### Crystals of space group Cm: transverse speed of sound, minimum optical phonon frequency, bulk modulus and maximum zone-centre phonon frequency without LO shift

The table below lists the transverse speed of sound, minimum optical phonon frequency, bulk modulus and maximum zone-centre phonon frequency without LO shift of 11 crystals of space group Cm, calculated with PET-MAD-S 1.6 in UPET.

| crystal | transverse speed of sound (km/s) | min. optical phonon at Γ (cm⁻¹) | bulk modulus (GPa) | max. phonon at Γ, no LO shift (cm⁻¹) |
|---|---|---|---|---|
| GaIn3Sb4 | 2.0 | 38.0 | 44 | 200.35 |
| GaIn2Sb2P | 2.3 | 52.2 | 51 | 332.38 |
| In4AsP3 | 2.4 | 51.9 | 63 | 314.49 |
| Si3Ge4Pb | 2.7 | 43.0 | 66 | 392.86 |
| TaNbSbAs | 2.8 | 88.6 | 145 | 263.58 |
| GaSi11 | 3.7 | 57.7 | 88 | 391.53 |
| Sc5InN6 | 4.0 | 131.7 | 154 | 639.99 |
| Si2Ge3C7 | 4.0 | -45.2 | 126 | 1133.54 |
| Hf2Ti2CN3 | 4.0 | 123.1 | 236 | 636.19 |
| Si3PbC4 | 4.7 | 123.6 | 177 | 856.13 |
| Si4GeC5 | 6.7 | 212.4 | 201 | 852.39 |

In most cases, the crystal with the higher maximum zone-centre phonon frequency without LO shift also has the higher transverse speed of sound. An example that does not fit is GaIn2Sb2P, whose maximum zone-centre phonon frequency without LO shift (332.38 cm⁻¹) is higher than that of TaNbSbAs (263.58 cm⁻¹), although its transverse speed of sound (2.3 km/s) is lower than that of TaNbSbAs (2.8 km/s). Si3PbC4 and Si4GeC5 have nearly the same maximum zone-centre phonon frequency without LO shift (856.13 cm⁻¹ and 852.39 cm⁻¹), but clearly different transverse speed of sound: 4.7 km/s against 6.7 km/s.

In the phonon table, negative frequencies are how the code reports imaginary frequencies. An imaginary frequency means the structure is not stable in this form.